# Minimum optical phonon frequency, maximum zone-centre phonon frequency without LO shift and lattice parameter c of crystals of space group Fmm2 that contain selenium

The 6 crystals of space group Fmm2 that contain selenium in the table come with their minimum optical phonon frequency, maximum zone-centre phonon frequency without LO shift and lattice parameter c. These are SevenNet-l3i5 results from SevenNet.

```
crystal,min. optical phonon at Γ (cm⁻¹),"max. phonon at Γ, no LO shift (cm⁻¹)",c (Å)
CdCu2SiSe2S2,49,442,10.734
Al4P2TeSe,-115,420,11.158
Li2ZnGeSe2S2,72,376,11.729
Ga2In2Te3Se,-25,227,12.025
ZnAu2GeSe2S2,-41,282,12.113
ZnAg2GeSe2S2,39,310,12.418
```

A larger lattice parameter c mostly goes with a lower maximum zone-centre phonon frequency without LO shift here. An example against the trend: ZnAg2GeSe2S2 has a lattice parameter c of 12.418 Å, Ga2In2Te3Se one of 12.025 Å. The maximum zone-centre phonon frequency without LO shift of ZnAg2GeSe2S2 is 310 cm⁻¹, which is higher than 227 cm⁻¹ for Ga2In2Te3Se. The 3 crystals that contain germanium have a mean lattice parameter c of 12.087 Å. The others average 11.306 Å. A negative frequency in the table below is an imaginary one. Its presence tells us the structure cannot stay in this form.